This table collects 17 crystals that contain iridium. Their net spin moment per atom and formation energy were calculated with GPAW at the PBE level. Mean atomic masses are taken from the formulas and are not part of the calculated output.

\begin{tabular}{lrrrr}
\hline
crystal & structure & mean atomic mass (u) & net moment per atom (μB) & formation energy (eV/atom) \\
\hline
Co6AgIr & P-6m2 & 82 & 1.4 & 0.15 \\
Co3IrRu3 & P3m1 & 96 & 0.6 & 0.08 \\
Co3Ir2Ru & P3m1 & 110 & 0.8 & 0.08 \\
CoIr & Pm & 126 & 0.9 & 0.05 \\
CoIr & P4mm & 126 & 0.8 & 0.05 \\
Co3Ir & Imm2 & 92 & 1.3 & 0.01 \\
Co2NiIrAs2 & P-62m & 86 & 0.2 & -0.01 \\
Co2NiIrGe2 & P-4m2 & 86 & 0.5 & -0.05 \\
Mn2Ir2SiSn & Pmn2\_1 & 107 & 1.2 & -0.19 \\
AlCo2Ir & P4/mmm & 84 & 0.7 & -0.20 \\
Fe3Ni2IrB6 & Amm2 & 45 & 0.2 & -0.27 \\
NbCoNiIr & Pmmm & 101 & 0.2 & -0.37 \\
Co3IrSi4 & Pm & 60 & 0.1 & -0.55 \\
Al4CoRhIr2 & P4/mmm & 82 & 0.1 & -0.86 \\
TiIrRu2O8 & Pmmm & 48 & 0.0 & -1.43 \\
Sr2IrS2O2 & Imm2 & 66 & 0.0 & -1.44 \\
TiIrO3 & R3c & 58 & 0.2 & -1.60 \\
\hline
\end{tabular}

There is a general trend in the table for the formation energy to be higher where the net spin moment per atom is larger. One exception is Mn2Ir2SiSn. Its net spin moment per atom is larger than that of Co3IrRu3 (1.2 μB against 0.6 μB), yet its formation energy is lower (-0.19 eV/atom against 0.08 eV/atom). Among the crystals in the table, Co6AgIr has the highest formation energy at 0.15 eV/atom, and TiIrO3 has the lowest at -1.60 eV/atom. The mean formation energy is -1.49 eV/atom for the 3 crystals that contain oxygen and -0.15 eV/atom for all the others.

Not all of these crystals are necessarily makeable, and calculations like these cannot settle that. Some exist only on paper.